**Ionisation energy and electron affinity in a set of films that contain gallium**

The table below lists the ionisation energy and electron affinity of 11 films that contain gallium, calculated with HSE06 in VASP. Structural relaxation had been performed separately, with PBEsol, before the values reported here were computed.

<table>
<tr><th>crystal</th><th>crystal structure</th><th>film</th><th>ionisation energy (eV)</th><th>electron affinity (eV)</th></tr>
<tr><td>GaInO3(100)</td><td>C2/m</td><td>12.7 Å</td><td>7.801</td><td>4.33</td></tr>
<tr><td>GaInAs2(11-20)</td><td>P3m1</td><td>10.3 Å</td><td>5.366</td><td>3.72</td></tr>
<tr><td>KGaF4(100)</td><td>I-4m2</td><td>7.4 Å</td><td>10.274</td><td>2.92</td></tr>
<tr><td>Sc2GaInO6(10-10)</td><td>P-3m1</td><td>5.8 Å</td><td>6.868</td><td>4.02</td></tr>
<tr><td>Ga2CS(11-20)</td><td>R3m</td><td>10.5 Å</td><td>5.495</td><td>3.63</td></tr>
<tr><td>Ga2BiSb(110)</td><td>–</td><td>9 Å, Bi at the surface</td><td>4.362</td><td>3.44</td></tr>
<tr><td>Ga4InAs5(100)</td><td>I-4</td><td>9.1 Å</td><td>5.282</td><td>3.93</td></tr>
<tr><td>Ga2SbP(110)</td><td>–</td><td>8 Å, Sb at the surface</td><td>4.418</td><td>3.71</td></tr>
<tr><td>LiGaO2(001)</td><td>I4_1/amd</td><td>10.7 Å</td><td>6.750</td><td>3.50</td></tr>
<tr><td>GaP(110)</td><td>–</td><td>8 Å, P at the surface</td><td>5.810</td><td>3.92</td></tr>
<tr><td>GaAgSe2(110)</td><td>I-42d</td><td>6.3 Å</td><td>6.369</td><td>4.22</td></tr>
</table>

Among the entries, KGaF4(100) has the highest ionisation energy, at 10.274 eV, and Ga2BiSb(110) has the lowest ionisation energy, at 4.362 eV. For the crystals considered here, the ionisation energy and the electron affinity vary largely independently of each other.